Survey of change in volume per atom, maximum atomic spin moment and maximum gap near the Fermi level across point defects in crystals that contain selenium

We consider 9 point defects in crystals that contain selenium. Their change in volume per atom, maximum atomic spin moment and maximum gap near the Fermi level were computed in the unnamed code at the r2SCAN level and are listed below.

| crystal | crystal structure | defect | change in volume (%) | max. spin moment of an atom (μB) | max. gap near the Fermi level (eV) |
|---|---|---|---|---|---|
| Rb5CuSe3 | P-62m | Sb-doped, cell of 27 atoms | 2.703 | 0.172 | 0.4 |
| BeSe | zinc blende | Au-doped, cell of 54 atoms | 1.711 | 0.202 | 2.5 |
| Ga2HgSe4 | I-4 | Sb-doped, cell of 35 atoms | 1.359 | 0.241 | 0.6 |
| Cd5HgSeS5 | P31m | 6.67% As | 0.639 | 0.246 | 0.7 |
| GaAgSe2 | I-42d | P-doped, cell of 32 atoms | -1.026 | 0.262 | 0.7 |
| MgCu2SiSe4 | Pmn2_1 | Cl-doped, cell of 32 atoms | 1.060 | 0.282 | 0.7 |
| MgSe | rock salt | Sb-doped, cell of 54 atoms | 1.641 | 0.322 | 2.4 |
| RbCa2AsSe | I-4m2 | P-doped, cell of 25 atoms | 0.069 | 0.455 | 0.5 |
| ZrSe2 | P2_1/c | 25% Nb | -1.333 | 0.652 | 0.2 |

An inverse trend is visible. Crystals with a larger change in volume per atom mostly show a smaller maximum atomic spin moment. Compare Sb-doped MgSe and Cd5HgSeS5 with 6.67% As. The change in volume per atom of Sb-doped MgSe is larger, at 1.641 % against 0.639 %. Yet its maximum atomic spin moment is larger: 0.322 μB against 0.246 μB. The change in volume per atom spans a range from -1.333 % for ZrSe2 with 25% Nb to 2.703 % for Sb-doped Rb5CuSe3.